Calculations with SevenNet-l3i5 in SevenNet provide the estimated Vickers hardness, maximum zone-centre phonon frequency without LO shift and longitudinal speed of sound of 14 crystals that contain indium, which are given in the table below. The mean atomic mass is included for reference. It is derived from the formula, not from the calculations.

<table>
<tr><th>crystal</th><th>structure</th><th>estimated Vickers hardness (GPa)</th><th>max. phonon at Γ, no LO shift (cm⁻¹)</th><th>mean atomic mass (u)</th><th>longitudinal speed of sound (km/s)</th></tr>
<tr><td>Ga2InSb3</td><td>Cmc2_1</td><td>2.41</td><td>180</td><td>103.3</td><td>3.171</td></tr>
<tr><td>AlGa3In2Sb6</td><td>Cm</td><td>2.39</td><td>268</td><td>99.7</td><td>3.247</td></tr>
<tr><td>AlGaIn2Sb4</td><td>P-4m2</td><td>2.23</td><td>270</td><td>101.7</td><td>3.299</td></tr>
<tr><td>Al4InSb5</td><td>Cm</td><td>2.43</td><td>275</td><td>83.2</td><td>3.842</td></tr>
<tr><td>AlIn2SbAs2</td><td>Imm2</td><td>3.08</td><td>317</td><td>88.0</td><td>3.961</td></tr>
<tr><td>In6SbAs2P3</td><td>P-4m2</td><td>3.68</td><td>318</td><td>87.8</td><td>4.009</td></tr>
<tr><td>Al3GaIn2Sb3As3</td><td>Cm</td><td>3.12</td><td>284</td><td>80.9</td><td>4.074</td></tr>
<tr><td>Ga3In2As5</td><td>C2</td><td>4.04</td><td>220</td><td>81.3</td><td>4.147</td></tr>
<tr><td>Ga5InAs6</td><td>P31m</td><td>4.19</td><td>228</td><td>76.1</td><td>4.223</td></tr>
<tr><td>Ga4InAs5</td><td>Imm2</td><td>4.29</td><td>233</td><td>76.8</td><td>4.294</td></tr>
<tr><td>In3AsP2</td><td>P3m1</td><td>4.41</td><td>327</td><td>80.2</td><td>4.401</td></tr>
<tr><td>InP</td><td>zinc blende</td><td>5.68</td><td>331</td><td>72.9</td><td>5.002</td></tr>
<tr><td>AlGa3In2P6</td><td>P3m1</td><td>5.39</td><td>394</td><td>54.3</td><td>5.260</td></tr>
<tr><td>Al2InAsP2</td><td>P3m1</td><td>4.93</td><td>392</td><td>50.9</td><td>5.398</td></tr>
</table>

On the whole, the crystals with the higher mean atomic mass are those with the lower longitudinal speed of sound. Not every pair follows this pattern. For In3AsP2 the mean atomic mass is 80.2 u and for Ga5InAs6 it is 76.1 u, so In3AsP2 has the higher mean atomic mass, yet the longitudinal speed of sound of In3AsP2, 4.401 km/s, is higher than the 4.223 km/s of Ga5InAs6. The longitudinal speed of sound ranges from 3.171 km/s for Ga2InSb3 to 5.398 km/s for Al2InAsP2. Averaged over the 7 crystals that contain antimony, the longitudinal speed of sound is 3.658 km/s. For the remaining crystals the mean is 4.675 km/s.